**Shear modulus, elastic constant C12 and Poisson's ratio across crystals of space group F-43m that contain aluminium**

This table holds calculated values of shear modulus, elastic constant C12 and Poisson's ratio for 14 crystals of space group F-43m that contain aluminium. The calculations used PBEsol and were run in the unnamed code.

| crystal | shear modulus (GPa) | C12 (GPa) | Poisson's ratio |
|---|---|---|---|
| AlNiCu2 | 41.0 | 167.54 | 0.388 |
| TiNbAlMo | 50.2 | 155.19 | 0.370 |
| TiAlRuW | 64.2 | 186.14 | 0.362 |
| TiAlIrW | 84.8 | 189.76 | 0.333 |
| LiAlCo4Se8 | 35.9 | 67.65 | 0.314 |
| AlAgPtRu | 55.8 | 189.57 | 0.376 |
| HfTaAl4 | 95.9 | 67.98 | 0.221 |
| HfTiAl4 | 97.9 | 51.54 | 0.181 |
| TiAlCuRh | 55.4 | 162.19 | 0.359 |
| AlCu2Ru | 59.7 | 174.94 | 0.357 |
| ZrHfAl4 | 99.3 | 51.94 | 0.180 |
| MnAlFeNi | 103.8 | 165.22 | 0.282 |
| TaAlWMo | 39.9 | 220.95 | 0.416 |
| TiTaAlW | 58.3 | 169.28 | 0.360 |

At the top of the elastic constant C12 range stands TaAlWMo with 220.95 GPa. At the bottom stands HfTiAl4 with 51.54 GPa. Crystals with a higher Poisson's ratio mostly have a higher elastic constant C12 as well. Compare AlNiCu2 and TiAlIrW: the Poisson's ratio is 0.388 for AlNiCu2 and 0.333 for TiAlIrW, while the elastic constant C12 is 167.54 GPa and 189.76 GPa. Against the tendency, the elastic constant C12 of AlNiCu2 is lower. The 3 crystals that contain hafnium have a mean elastic constant C12 of 57.15 GPa, the others one of 168.04 GPa.